Calculated maximum atomic spin moment and degree of spin polarisation near the Fermi level are given for 8 crystals that contain platinum. The calculations used PBE and were run in GPAW 26.7.0. The calculations were performed on structures previously relaxed with PBEsol.

```
crystal       structure  max. spin moment of an atom (μB)  degree of spin polarisation (%)
LaCoPtSi2         I-4m2                               0.9                             18.1
CoNiPtRu           Pmmm                               1.4                              7.6
MnAl5Co2AuPt         Pm                               1.6                             26.2
Fe6NiPt          P4/mmm                               2.7                             52.7
Fe6CoPt            Amm2                               2.7                             40.3
FePt          CsCl type                               2.9                             80.1
FeNi2Pt            Pmma                               2.9                             56.0
Fe2Ni4PdPt         Pmmm                               3.0                             61.0
```

In general, the degree of spin polarisation near the Fermi level is higher where the maximum atomic spin moment is larger. The relation is a tendency, not a rule. CoNiPtRu and LaCoPtSi2 do not follow this tendency. CoNiPtRu has the larger maximum atomic spin moment (1.4 μB against 0.9 μB), but its degree of spin polarisation near the Fermi level (7.6 %) is lower than that of LaCoPtSi2 (18.1 %). At the upper end of the maximum atomic spin moment range is Fe2Ni4PdPt with 3.0 μB. At the lower end is LaCoPtSi2 with 0.9 μB. Averaged over the 5 crystals that contain iron, the maximum atomic spin moment is 2.8 μB, against 1.3 μB for the remaining crystals.